The table below lists maximum zone-centre phonon frequency without LO shift, elastic constant C12 and elastic constant C11 for 16 crystals of space group Pm-3m. These are calculated values, obtained with PET-MAD-S 1.6 using UPET.

| crystal | max. phonon at Γ, no LO shift (cm⁻¹) | C12 (GPa) | C11 (GPa) |
|---|---|---|---|
| La3ScC | 171.48 | 18.5 | 77.2 |
| Ca3SbCl3 | 260.29 | 10.6 | 79.9 |
| ScZn3B | 507.14 | 87.8 | 98.5 |
| La4Bi3Sb | 100.76 | 10.4 | 100.3 |
| Ca3GeSe4 | 199.50 | 18.5 | 117.6 |
| Mg3GaC | 563.85 | 41.4 | 133.5 |
| Y4PTe3 | 187.85 | 18.7 | 159.7 |
| Y3AlP4 | 295.16 | 24.8 | 191.9 |
| Lu4As3P | 246.74 | 28.5 | 211.3 |
| V4C | 736.53 | 173.6 | 247.7 |
| V4P | 652.18 | 101.3 | 288.9 |
| CaB6 | 1168.02 | 18.4 | 380.1 |
| ZrHf3N4 | 501.17 | 77.6 | 520.1 |
| Ti4C3N | 592.10 | 117.2 | 530.9 |
| Hf3CuN4 | 531.59 | 140.3 | 538.0 |
| Hf3TaC4 | 576.67 | 84.2 | 539.1 |

Of all the entries, CaB6 comes out with the highest maximum zone-centre phonon frequency without LO shift (1168.02 cm⁻¹) and La4Bi3Sb with the lowest (100.76 cm⁻¹). The elastic constant C11 and the maximum zone-centre phonon frequency without LO shift broadly move together here. A higher elastic constant C11 usually means a higher maximum zone-centre phonon frequency without LO shift, though not in every case. Hf3CuN4 goes against this. Its elastic constant C11 is higher than that of V4C (538.0 GPa against 247.7 GPa), yet its maximum zone-centre phonon frequency without LO shift is lower (531.59 cm⁻¹ against 736.53 cm⁻¹).